# Computed values for point defects in crystals that contain scandium: maximum gap near the Fermi level, distance to the site's neighbours and change in volume per atom

With LDA in the unnamed code, the maximum gap near the Fermi level, distance to the site's neighbours and change in volume per atom were calculated for 8 point defects in crystals that contain scandium. The results are listed in the table.

| crystal | crystal structure | defect | max. gap near the Fermi level (eV) | mean distance to neighbours (Å) | change in volume (%) |
|---|---|---|---|---|---|
| ScAlGaInO6 | R3 | Zn-doped, cell of 40 atoms | 3.0 | 2.0402 | 1.2 |
| Sc3InN4 | Cmmm | O-doped, cell of 32 atoms | 0.8 | 2.2834 | −0.3 |
| Sc2InN3 | P-3m1 | Si-doped, +3% biaxial strain in the (0001) plane, cell of 24 atoms | 0.6 | 2.0587 | −1.7 |
| YSc2In2N5 | Imm2 | O-doped, cell of 30 atoms | 1.0 | 2.3210 | 0.0 |
| Sc3In2N5 | R-3m | Al-doped, cell of 30 atoms | 1.1 | 2.1333 | −2.3 |
| ScTaO4 | Pc | 6.25% F | 2.9 | 2.1259 | 0.9 |
| ScInCdO4 | R3m | Zr-doped, cell of 28 atoms | 1.6 | 2.1611 | 0.2 |
| YScAl2O6 | R3 | Ge-doped, cell of 40 atoms | 2.7 | 2.0928 | 0.0 |

The change in volume per atom ranges from −2.3 % for Al-doped Sc3In2N5 to 1.2 % for Zn-doped ScAlGaInO6. The maximum gap near the Fermi level and the change in volume per atom tend to rise together. A larger maximum gap near the Fermi level is mostly found with a larger change in volume per atom. Al-doped Sc3In2N5 is an exception. Its maximum gap near the Fermi level is larger than that of O-doped Sc3InN4 (1.1 eV against 0.8 eV). Yet its change in volume per atom, −2.3 %, is smaller than that of O-doped Sc3InN4, −0.3 %. A mean change in volume per atom of 0.6 % is obtained for the 4 crystals that contain oxygen. The remaining crystals give −1.1 %.